This entry collects the maximum shift of a host atom, defect formation energy and outward shift of the neighbours of 17 boron vacancies in crystals that contain boron. The values are results of MACE-MPA-0 calculations performed with MACE 0.3.16.

```
crystal,crystal structure,defect,max. shift of a host atom (Å),defect formation energy (eV),mean outward shift of neighbours (Å)
SrAl2B2O7,R32,"B vacancy, cell of 35 atoms",0.550,10.13,0.047
Zn3BN3,P4/mmm,"B vacancy, cell of 27 atoms",0.439,3.31,0.439
MgB2,P6/mmm,"B vacancy, cell of 23 atoms",0.250,2.06,0.250
Al2B3N5,C2,"B vacancy (site 2 of 2), cell of 29 atoms",0.244,5.29,0.205
YB2,P6/mmm,"B vacancy, cell of 23 atoms",0.234,1.46,0.234
BPO4,I-4,"B vacancy, cell of 29 atoms",0.230,11.05,0.031
B3SbAsP,P3m1,"B vacancy (next to 1 As and 3 P), cell of 23 atoms",0.211,1.53,-0.016
B12AsP,R3m,"B vacancy (site 3 of 4), cell of 55 atoms",0.196,2.53,0.043
LaRh3B2,P6/mmm,"B vacancy, cell of 35 atoms",0.121,1.05,0.079
NbReB4,P-6m2,"B vacancy (site 1 of 6), cell of 47 atoms",0.107,2.14,0.104
TaVBe2B2,P-6m2,"B vacancy, cell of 23 atoms",0.095,2.72,-0.065
W2B,I4/mcm,"B vacancy, cell of 23 atoms",0.076,1.05,-0.015
TiMn2B6,R-3m,"B vacancy, cell of 35 atoms",0.065,0.93,-0.031
Ta3B4,Immm,"B vacancy (3-fold site), cell of 34 atoms",0.050,1.35,0.037
GaBO3,R-3c,"B vacancy, cell of 39 atoms",0.045,10.30,0.016
Ni20Sn3B6,Fm-3m,"B vacancy, cell of 28 atoms",0.032,1.82,0.011
CoNiB,Fmmm,"B vacancy, −2.4% biaxial strain in the (100) plane, cell of 23 atoms",0.030,1.23,-0.022
```

As a rule, the maximum shift of a host atom and the outward shift of the neighbours rise together in this table, although individual crystals may depart from this. The tendency does not hold for the B vacancy in B3SbAsP and the B vacancy in Ta3B4. With a maximum shift of a host atom of 0.211 Å, the B vacancy in B3SbAsP lies above the B vacancy in Ta3B4 at 0.050 Å, yet the outward shift of the neighbours of the B vacancy in B3SbAsP is smaller, with -0.016 Å against 0.037 Å. The B vacancy in YB2 and the B vacancy in BPO4 have nearly the same maximum shift of a host atom (0.234 Å and 0.230 Å) but clearly different values of outward shift of the neighbours (0.234 Å and 0.031 Å). The maximum shift of a host atom ranges from 0.030 Å for the B vacancy in CoNiB to 0.550 Å for the B vacancy in SrAl2B2O7.

Defect energies are stated for neutral defects, with atoms exchanged with the pure elements.